Calculated maximum zone-centre phonon frequency without LO shift and longitudinal speed of sound of crystals that contain boron

For 14 crystals that contain boron, the maximum zone-centre phonon frequency without LO shift and longitudinal speed of sound given in the table were obtained from PET-MAD-S 1.6 calculations performed with UPET. The mean atomic mass requires no calculation, as it is fixed by the chemical formula.

| crystal | structure | mean atomic mass (u) | max. phonon at Γ, no LO shift (cm⁻¹) | longitudinal speed of sound (km/s) |
|---|---|---|---|---|
| B4PN3 | P3m1 | 14.53 | 1156 | 13.4 |
| BP | zinc blende | 20.89 | 803 | 11.3 |
| InB2Sb3 | Imm2 | 83.62 | 542 | 4.7 |
| In3B5As8 | Pm | 62.37 | 799 | 3.5 |
| Hf4BC3 | Pm-3m | 95.10 | 572 | 5.8 |
| Al2InBSb4 | P3m1 | 83.33 | 518 | 4.3 |
| AlInB2P4 | R3m | 35.91 | 748 | 6.9 |
| YB6 | Pm-3m | 21.97 | 1376 | 8.8 |
| Ga2BN3 | R3 | 32.05 | 949 | 8.6 |
| GaIn2B3Sb6 | P3m1 | 88.53 | 560 | 4.1 |
| Al2GaBN4 | I-42m | 23.82 | 797 | 10.0 |
| GaBP2 | P-4m2 | 35.62 | 687 | 7.8 |
| Al2BAsP2 | P3m1 | 33.61 | 690 | 7.6 |
| HfTiB2 | Pmc2_1 | 61.99 | 693 | 6.5 |

- Among the crystals in the table, B4PN3 has the highest longitudinal speed of sound (13.4 km/s), whereas In3B5As8 has the lowest (3.5 km/s).
- Across the table, the mean atomic mass generally runs opposite to the longitudinal speed of sound: where the longitudinal speed of sound is higher, the mean atomic mass is usually lower.
- This trend does not hold for every pair, however. Of Hf4BC3 and In3B5As8, Hf4BC3 has the higher longitudinal speed of sound (5.8 km/s against 3.5 km/s), yet its mean atomic mass (95.10 u) is higher than that of In3B5As8 (62.37 u).
- The 3 crystals that contain nitrogen have a mean longitudinal speed of sound of 10.7 km/s, while the remaining ones average 6.5 km/s.

Calculations of this kind do not show whether all of these crystals can be made, and some of them exist only on paper.